The table below lists the maximum gap near the Fermi level, change in volume per atom and distance to the site's neighbours of 7 point defects in crystals that contain zirconium, which we calculate with PBE in Quantum ESPRESSO.

| crystal | crystal structure | defect | max. gap near the Fermi level (eV) | change in volume (%) | mean distance to neighbours (Å) |
|---|---|---|---|---|---|
| Zr3N4 | Fd-3m | 4.17% Al | 0.7 | -0.92 | 2.013 |
| ZrO2 | Ccce | Nb-doped, +1.5% biaxial strain in the (110) plane, cell of 24 atoms | 3.1 | -0.37 | 2.020 |
| BaZrO3 | cubic perovskite | 16.7% As | 0.8 | 14.43 | 2.694 |
| Zr3HfO8 | P-4m2 | 16.7% Ta | 3.8 | -0.47 | 1.980 |
| ZrTi2Pb3O9 | P4mm | Li-doped, cell of 30 atoms | 2.0 | -1.09 | 2.049 |
| ZrHfO4 | P-4m2 | 12.5% Y | 4.3 | 0.99 | 2.243 |
| Mg2Zr3O8 | P6_3mc | Bi-doped, cell of 26 atoms | 2.5 | 1.96 | 2.249 |

In this table, change in volume per atom and maximum gap near the Fermi level show no clear relation. At the top of the range for maximum gap near the Fermi level stands ZrHfO4 with 12.5% Y with 4.3 eV. At the bottom stands Zr3N4 with 4.17% Al with 0.7 eV.